The table lists the density of states near the Fermi level, lattice parameter a and formation energy of 13 crystals of space group R-3m that contain tellurium, calculated with rev-vdW-DF2 in VASP.

```
crystal,DOS within 0.2 eV of the Fermi level (states/eV per atom),a (Å),formation energy (eV/atom)
Ga2TeSe2,0.30,3.80,-0.34
NiTe,0.58,3.82,-0.16
Sc2GeTe4,1.03,3.92,-0.29
AlPbTe,0.55,3.95,-0.04
Sc2Te2Se,0.08,3.97,-1.36
PtTe,0.49,3.99,-0.31
Sc2GeTe,0.19,3.99,-1.07
PdTe,0.53,4.02,-0.28
Ga4Te5Se,0.41,4.05,-0.20
CoSb2Te4,0.59,4.06,-0.02
PtSbTe3,0.50,4.07,-0.19
Cd2TeSe,0.34,4.14,-0.37
CoBi2Te4,0.48,4.14,-0.06
```

NiTe 3.82 Å, PdTe 4.02 Å, PtTe 3.99 Å: one element moves down its group, yet the lattice parameter a follows no single direction. The lattice parameter a and the formation energy show no clear relation in this table.